Calculated volume per atom, static permittivity and maximum zone-centre phonon frequency without LO shift for crystals that contain selenium

All values in the table are calculated results: the volume per atom, static permittivity and maximum zone-centre phonon frequency without LO shift of 19 crystals that contain selenium, obtained with r2SCAN in the unnamed code.

\begin{tabular}{lrrr}
\hline
crystal & volume per atom (Å³) & static relative permittivity & max. phonon at Γ, no LO shift (cm⁻¹) \\
\hline
TeSeO6 (R-3) & 10.444 & 17.0 & 794 \\
Be4CdSe2S3 (R3m) & 17.499 & 8.1 & 641 \\
CaCu2SiSeS3 (Cm) & 20.363 & 10.5 & 514 \\
Zn2SeS (Pmn2\_1) & 21.118 & 8.9 & 319 \\
LiGaSeS (I2\_12\_12\_1) & 21.576 & 7.7 & 361 \\
LiAlSe2 (I-42d) & 23.191 & 6.9 & 383 \\
Mg8Se3S5 (P3m1) & 23.992 & 6.5 & 415 \\
Mg4BeSe5 (I-4) & 24.220 & 7.1 & 436 \\
GaSe (Pnnm) & 26.300 & 11.4 & 297 \\
InPSe2S2 (C2) & 26.994 & 9.0 & 540 \\
BaYSe2F (P4/mmm) & 27.196 & 26.5 & 423 \\
Ge2Se3S (C2) & 27.241 & 9.0 & 365 \\
MgSe (P4\_2/mnm) & 27.404 & 6.5 & 316 \\
Ga2TeSeS (Cc) & 27.572 & 8.6 & 354 \\
MgCdSe2 (P3m1) & 27.577 & 8.1 & 275 \\
MgCd2Se3 (Cc) & 27.945 & 8.7 & 286 \\
LaYSe3 (Pnma) & 28.564 & 19.9 & 209 \\
Mg4Te3Se (Pm) & 31.780 & 7.3 & 286 \\
ZrSe2 (I-42d) & 34.080 & 8.3 & 268 \\
\hline
\end{tabular}

- The maximum zone-centre phonon frequency without LO shift ranges from 209 cm⁻¹ for LaYSe3 up to 794 cm⁻¹ for TeSeO6.
- When we compare the maximum zone-centre phonon frequency without LO shift with the volume per atom, we see that a higher maximum zone-centre phonon frequency without LO shift usually comes with a smaller volume per atom.
- InPSe2S2 and Zn2SeS depart from this pattern. The maximum zone-centre phonon frequency without LO shift is higher for InPSe2S2 (540 cm⁻¹) than for Zn2SeS (319 cm⁻¹), yet the volume per atom of InPSe2S2, at 26.994 Å³, is larger than the 21.118 Å³ found for Zn2SeS.
- BaYSe2F and LiGaSeS also break the pattern: BaYSe2F has the higher maximum zone-centre phonon frequency without LO shift (423 cm⁻¹ against 361 cm⁻¹), yet its volume per atom of 27.196 Å³ is larger than the 21.576 Å³ of LiGaSeS.